Calculated work function and density of states near the Fermi level for films with (010) faces

Below are 11 films with (010) faces with their work function and density of states near the Fermi level, all computed at the rSCAN level using GPAW 26.7.0. Structural relaxation was done separately, with PBEsol.

| crystal | crystal structure | film | work function (eV) | DOS within 0.2 eV of the Fermi level (states/eV per atom) |
|---|---|---|---|---|
| CuAsS(010) | Pnma | 7.5 Å | 5.246 | 0.3 |
| AgAu(010) | Pmmn | 12.1 Å | 4.667 | 0.3 |
| CuIrGe2(010) | Pnnm | 13.1 Å | 4.625 | 0.4 |
| CoB(010) | – | 11 Å, B at the surface | 5.209 | 0.5 |
| TiAl4Ni(010) | Amm2 | 7.8 Å | 4.347 | 0.5 |
| Al3Ga2(010) | Immm | 4.1 Å | 4.503 | 0.6 |
| WMoSi4(010) | P2_1/m | 6.8 Å | 4.321 | 0.6 |
| Co3B2P(010) | – | 11 Å, P at the surface | 5.242 | 0.7 |
| Si3Sn2C(010) | Imm2 | 5.9 Å | 4.870 | 0.7 |
| Ta2Cr3Mo5(010) | – | 11 Å, Ta at the surface | 5.110 | 0.8 |
| CrMo(010) | – | 11 Å, Cr at the surface | 4.696 | 0.9 |

Within this set, density of states near the Fermi level and work function appear unrelated.